Crystals of space group Ama2 compared by band gap, mean nearest-neighbour distance and density

Here we compare band gap, mean nearest-neighbour distance and density for 12 crystals of space group Ama2. The values come from calculations with PBE, run in VASP 6.6.1. The formula fixes the mean atomic mass. It is not an output of the calculations.

```
crystal    mean atomic mass (u)  band gap (eV)  mean nearest-neighbour distance (Å)  density (g/cm³)
SnPb2S4                   94.48            1.7                                 2.57            5.663
MgSnO2                    43.75            1.1                                 2.03            4.595
KVCu2Se4                  66.63            0.8                                 2.49            4.302
AlGaIn2N4                 47.80            0.7                                 1.97            5.888
In2CdSe4                  93.99            0.5                                 2.62            5.112
WMo                      139.90            0.0                                 2.60           14.405
Ni2CuSn                   74.91            0.0                                 2.57            9.239
VCr2Sn                    68.41            0.0                                 2.48            7.690
SiC                       20.05            0.0                                 1.72            2.934
MnZnW                    101.39            0.0                                 2.41           12.644
Cu2AgSn                   88.42            0.0                                 2.70            8.961
Cr2MoSi                   57.01            0.0                                 2.38            7.470
```

Of all the crystals here, Cu2AgSn has the largest mean nearest-neighbour distance. Its value is 2.70 Å. The smallest mean nearest-neighbour distance is that of SiC, 1.72 Å. Look at mean nearest-neighbour distance and mean atomic mass side by side. A larger mean nearest-neighbour distance usually comes with a higher mean atomic mass. Ni2CuSn goes against this. Its mean nearest-neighbour distance is larger than that of MnZnW, 2.57 Å against 2.41 Å. Yet its mean atomic mass is lower: 74.91 u against 101.39 u. Look also at Cu2AgSn and SnPb2S4. With 2.70 Å, Cu2AgSn has the larger mean nearest-neighbour distance of the two, while SnPb2S4 has 2.57 Å. In mean atomic mass, though, Cu2AgSn comes out lower, with 88.42 u against 94.48 u for SnPb2S4. By mean nearest-neighbour distance, WMo and Ni2CuSn are almost equal (2.60 Å and 2.57 Å). By mean atomic mass, they are not: 139.90 u against 74.91 u.